# Crystals that contain nickel, Fermi velocity and density of states near the Fermi level

I calculated the Fermi velocity and density of states near the Fermi level of 10 crystals that contain nickel with WC in FLEUR MaX-R8.1, and the table below lists the results. The crystal structures were relaxed beforehand with PBEsol, not with the method used here. The mean atomic mass is not a result of the calculations. It follows directly from the formula.

| crystal | structure | mean Fermi velocity (×10⁵ m/s) | DOS within 0.2 eV of the Fermi level (states/eV per atom) | mean atomic mass (u) |
|---|---|---|---|---|
| NiO | rock salt | 3.6 | 0.78 | 37 |
| LiNi2Si | Heusler | 5.2 | 0.57 | 38 |
| TiNiSi2 | P4/mmm | 4.1 | 0.48 | 41 |
| Al2CoNi | P2/m | 3.4 | 0.72 | 43 |
| MnFeNi2 | Pmmm | 2.2 | 1.24 | 57 |
| NiCu3 | C2/m | 5.1 | 0.52 | 62 |
| NbNi3 | I4/mmm | 4.1 | 0.42 | 67 |
| CoNiCuPt | Pmmm | 2.4 | 1.34 | 94 |
| Ni2ReSn | Heusler | 2.2 | 1.11 | 106 |
| NiW | Pmma | 3.9 | 0.74 | 121 |

Where the density of states near the Fermi level is higher, the Fermi velocity tends to be lower, with some exceptions. Compare LiNi2Si with NbNi3: the first has the higher density of states near the Fermi level (0.57 states/eV per atom against 0.42 states/eV per atom) and still the higher Fermi velocity (5.2 ×10⁵ m/s against 4.1 ×10⁵ m/s).